Listed are 11 crystals of space group R-3m with their formation energy and lattice parameter a, as calculated with MS0 in VASP.

| crystal | formation energy (eV/atom) | a (Å) |
|---|---|---|
| Mg3Zn2O5 | −2.30 | 2.9988 |
| Mg3Cd2O5 | −2.12 | 3.1063 |
| LuZrN2 | −1.87 | 3.2758 |
| YZrN2 | −1.86 | 3.3236 |
| LaZrN2 | −1.65 | 3.3796 |
| GaIr | −0.27 | 2.8187 |
| ZrNiSi4 | −0.25 | 3.6736 |
| HfNiSi4 | −0.18 | 3.6623 |
| TiNiSi4 | −0.18 | 3.6430 |
| AgBiTe2 | −0.13 | 4.3509 |
| TaNiSi4 | −0.01 | 3.6568 |

The largest lattice parameter a is found for AgBiTe2 and the smallest lattice parameter a for GaIr, at 4.3509 Å and 2.8187 Å. Where the formation energy is higher, the lattice parameter a is mostly larger as well.

The trend does not hold for GaIr and LuZrN2. With −0.27 eV/atom against −1.87 eV/atom, the formation energy of GaIr is higher, while its lattice parameter a, 2.8187 Å against 3.2758 Å, is smaller. Down the group, the lattice parameter a does not change in one direction: TiNiSi4 3.6430 Å, ZrNiSi4 3.6736 Å, HfNiSi4 3.6623 Å.